### Calculation results for crystals of space group P-4m2 that contain antimony, Debye temperature and band gap

This table holds calculated Debye temperature and band gap for 7 crystals of space group P-4m2 that contain antimony. The method was PBE, run in GPAW 26.7.0.

| crystal | elastic Debye temperature (K) | band gap (eV) |
|---|---|---|
| B2SbAs | 547.43 | 0.847 |
| Al4BiSb3 | 258.12 | 0.787 |
| InAlSb2 | 230.40 | 0.330 |
| GaInSb2 | 210.59 | 0.000 |
| AlGaIn2Sb4 | 219.83 | 0.000 |
| In2SbAs | 209.40 | 0.000 |
| Ga2SbAs | 276.40 | 0.000 |

For B2SbAs, the Debye temperature is 547.43 K. No other crystal here reaches that. At the other end stands In2SbAs, with 209.40 K. The Debye temperature tends to follow the band gap. It is mostly higher where the band gap is larger. InAlSb2 and Ga2SbAs break the tendency. With 0.330 eV, the band gap of InAlSb2 is larger than the 0.000 eV of Ga2SbAs. Its Debye temperature, 230.40 K, is lower than the 276.40 K of Ga2SbAs. Of the crystals listed, 4 contain indium. Their Debye temperature averages 217.56 K, against 360.65 K for the others. Band gaps calculated with PBE are usually smaller than measured ones.